Below are substitution energy and maximum gap near the Fermi level of 14 point defects in crystals that contain selenium. None of the values is measured. They were computed in the unnamed plane-wave code with PBEsol.

```
crystal,crystal structure,defect,substitution energy (eV),max. gap near the Fermi level (eV)
Sn2SeS3,R-3m,"Br-doped, cell of 24 atoms",-0.4,0.713
K3NaSe2O8,P-3m1,"V-doped, cell of 42 atoms",-3.5,3.728
Sn3Se5S,–,"Cl-doped, sheet, cell of 27 atoms",-0.9,0.795
MgCu2SiSe4,Pmn2_1,"S-doped, cell of 32 atoms",-0.4,0.913
Zn5HgTe5Se,P3m1,"Cu-doped, cell of 36 atoms",1.0,0.332
Mo4Te4SeS3,–,"W-doped, sheet, cell of 48 atoms",0.4,1.228
Zn2TeSe,P2,"P-doped, cell of 24 atoms",1.3,0.382
CdSe,zinc blende,"Hg-doped, cell of 32 atoms",0.7,0.376
BaScCuSe3,Cmcm,"Cl-doped, cell of 36 atoms",0.2,0.681
Zn5TeSe2S2,Imm2,"P-doped, cell of 30 atoms",1.8,1.187
La2SeO2,P-3m1,"Eu-doped, cell of 30 atoms",1.5,2.223
Cd3SeS2,Cm,"P-doped, cell of 36 atoms",2.1,0.677
ZnSe,wurtzite,"Ge-doped, cell of 36 atoms",1.9,0.669
CaSeO4,I4_1/a,"N-doped, cell of 24 atoms",4.7,2.006
```

The highest substitution energy belongs to N-doped CaSeO4, at 4.7 eV. The lowest belongs to V-doped K3NaSe2O8, at -3.5 eV. There is no clear pattern between the substitution energy and the maximum gap near the Fermi level in this data. The defects are neutral. Their energies refer to atoms exchanged with the pure elements.